Point defects in crystals that contain oxygen: gap between filled and empty levels and defect formation energy

Each row is one of 15 point defects in crystals that contain oxygen. The columns give gap between filled and empty levels and defect formation energy. Every value was calculated with LDA, using VASP.

| crystal | crystal structure | defect | gap between filled and empty levels (eV) | defect formation energy (eV) |
|---|---|---|---|---|
| HfSnO4 | Cmmm | O vacancy (next to 1 Hf and 2 Sn), cell of 23 atoms | 1.05 | 4.9 |
| BaSrTiSnO6 | Pmm2 | O vacancy (next to 1 Ti), cell of 29 atoms | 0.00 | 6.6 |
| GeO2 | P4_2/mnm | O vacancy, cell of 23 atoms | 1.44 | 5.3 |
| ZrTi3O8 | Cmmm | Zr-on-Ti antisite (site 1 of 2), cell of 48 atoms | 2.01 | -0.8 |
| AlInO3 | R3c | O vacancy, cell of 39 atoms | 1.73 | 5.4 |
| YAl3O6 | R3 | O vacancy (4-fold site), cell of 39 atoms | 2.25 | 7.2 |
| NaLiNb2O6 | R3 | Li-on-Nb antisite (site 1 of 2), cell of 40 atoms | 0.00 | 12.6 |
| RbKSn2O3 | R-3m | K-on-Rb antisite, cell of 28 atoms | 0.86 | 0.0 |
| SiGe2SnO8 | C2/m | O vacancy (next to 2 Ge and 1 Sn), cell of 35 atoms | 2.53 | 4.6 |
| ZnCdO2 | P-4m2 | F interstitial, cell of 33 atoms | 0.00 | -0.9 |
| BaTiO3 | Amm2 | Ti vacancy, +2.4% biaxial strain in the (001) plane, cell of 29 atoms | 0.00 | 14.9 |
| NbBO4 | I4_1/amd | O vacancy, cell of 35 atoms | 0.40 | 5.8 |
| MgSiO3 | R-3 | Si-on-Mg antisite, cell of 40 atoms | 2.91 | 6.1 |
| CrAuO2 | C2/m | Cr-on-Au antisite, cell of 32 atoms | 0.00 | -0.3 |
| La2Si3O9 | P6_3/m | O interstitial, cell of 29 atoms | 4.29 | 0.8 |

There is no clear pattern between the defect formation energy and the gap between filled and empty levels in this data. Each defect is neutral. Its energy counts atoms as exchanged with the pure elements.